Below are the elastic constant C11, elastic constant C12 and density of states near the Fermi level of 11 elemental crystals, obtained from LDA calculations in GPAW.

| crystal | C11 (GPa) | C12 (GPa) | DOS within 0.2 eV of the Fermi level (states/eV per atom) |
|---|---|---|---|
| Rh (fcc) | 496.84 | 222 | 1.228 |
| Au (bcc) | 184.22 | 196 | 0.280 |
| Ta (P6/mmm) | 310.04 | 183 | 1.013 |
| Au (I4/mmm) | 174.44 | 181 | 0.282 |
| Cr (bcc) | 560.98 | 170 | 0.685 |
| Nb (bcc) | 273.31 | 151 | 1.458 |
| Hf (P6/mmm) | 219.47 | 91 | 0.802 |
| Sn (I4/mmm) | 67.24 | 51 | 0.533 |
| Ge (diamond) | 122.54 | 48 | 0.016 |
| Sn (diamond) | 68.20 | 35 | 0.066 |
| Li (bcc) | 15.94 | 15 | 0.485 |

Ordered by elastic constant C11, the crystals fall roughly into the same order of elastic constant C12. Compared with Au (bcc), Cr has a higher elastic constant C11 (560.98 GPa against 184.22 GPa) but a lower elastic constant C12 (170 GPa against 196 GPa), contrary to the trend. Among these crystals, the elastic constant C12 is highest for Rh (222 GPa) and lowest for Li (15 GPa).